Below, 6 crystals of space group Cmmm that contain oxygen are listed together with their electronic permittivity and density, which were obtained from PBEsol calculations in VASP 6.6.1.

```
crystal    electronic relative permittivity  density (g/cm³)
Hf2GeSnO8                              4.61            8.075
NbTlO4                                 6.62            7.596
SnSiO4                                 4.08            5.862
TiGe3O8                                5.21            5.625
Ti3GeO8                                7.02            4.698
CaZnO2                                 3.81            3.804
```

The electronic permittivity ranges from 3.81 for CaZnO2 to 7.02 for Ti3GeO8. The values show no evident connection between the density and the electronic permittivity.